### Crystals of space group Fm-3m that contain bismuth, calculated elastic constant C44, bulk modulus and Poisson's ratio

For 12 crystals of space group Fm-3m that contain bismuth, the elastic constant C44, bulk modulus and Poisson's ratio were calculated with PBEsol. The calculations were run in VASP 6.6.1, and the results are collected in the table. Not all of these crystals are necessarily possible to make. Calculations of this kind cannot show this, and some of the crystals exist only on paper.

```
crystal     C44 (GPa)  bulk modulus (GPa)  Poisson's ratio
Cs2NaBiCl6        7.3               19.84           0.2805
Cs3Bi            10.2               10.34           0.2915
Rb3Bi            11.2               11.19           0.2907
Rb2NbBiO6        84.6              142.41           0.2139
K2TaBiO6         77.9              151.79           0.2283
K3Bi             13.8               12.97           0.2769
Li3Bi            43.9               30.05           0.1907
Cs2AgBiCl6        8.1               30.19           0.3498
Na3Bi            22.7               20.31           0.2872
NaTi2BiO6        86.1              192.16           0.2858
Cs2AgBiBr6        7.3               26.87           0.3405
LaAl2BiO6       150.7              206.43           0.2370
```

A mean elastic constant C44 of 99.8 GPa is found for the 4 crystals that contain oxygen, compared with 15.6 GPa for the rest. In general, the bulk modulus is higher where the elastic constant C44 is higher. Rb3Bi and Cs2AgBiBr6 go against this. Although the elastic constant C44 of Rb3Bi (11.2 GPa) is higher than that of Cs2AgBiBr6 (7.3 GPa), a lower bulk modulus is obtained for Rb3Bi: 11.19 GPa against 26.87 GPa.